Summary of calculated Fermi velocity and density of states near the Fermi level in crystals that contain hafnium

For 13 crystals that contain hafnium, the table gives the Fermi velocity and density of states near the Fermi level. These are calculated values, obtained with MS2 in GPAW. All calculations start from structures relaxed with r2SCAN. The mean atomic mass is included for reference and follows from the formula, not from any calculation.

```
crystal             mean atomic mass (u)  mean Fermi velocity (×10⁵ m/s)  DOS within 0.2 eV of the Fermi level (states/eV per atom)
HfTaC2 (R-3m)                      95.87                           7.620                                                      0.274
HfW (R-3m)                        181.17                           4.624                                                      1.318
HfP2 (P6/mmm)                      80.15                           7.499                                                      0.591
HfAlC2 (R-3m)                      57.37                           4.619                                                      0.515
HfSi (Cmmm)                       103.29                           5.148                                                      0.449
HfTiN2 (P4/mmm)                    63.59                           7.721                                                      0.391
HfGeN2 (P4/mmm)                    69.78                           7.338                                                      0.359
Hf3Cu (Cu3Au type)                149.75                           2.423                                                      1.346
HfTaC2 (P-6m2)                     95.87                           6.267                                                      0.274
ZrHfN2 (P4/mmm)                    74.43                          10.126                                                      0.309
HfC2 (P6/mmm)                      67.50                           9.007                                                      0.265
HfMoN2 (P4/mmm)                    75.61                           4.808                                                      0.625
HfW (P4/mmm)                      181.17                           4.801                                                      1.012
```

In general, crystals with a higher density of states near the Fermi level have a lower Fermi velocity, although the relation is only approximate. Compare HfTiN2 and HfTaC2 (P-6m2). The density of states near the Fermi level is higher for HfTiN2 (0.391 states/eV per atom against 0.274 states/eV per atom), but the Fermi velocity of HfTiN2 is higher (7.721 ×10⁵ m/s against 6.267 ×10⁵ m/s), contrary to the trend. The Fermi velocity is highest for ZrHfN2, with 10.126 ×10⁵ m/s, and lowest for Hf3Cu, with 2.423 ×10⁵ m/s.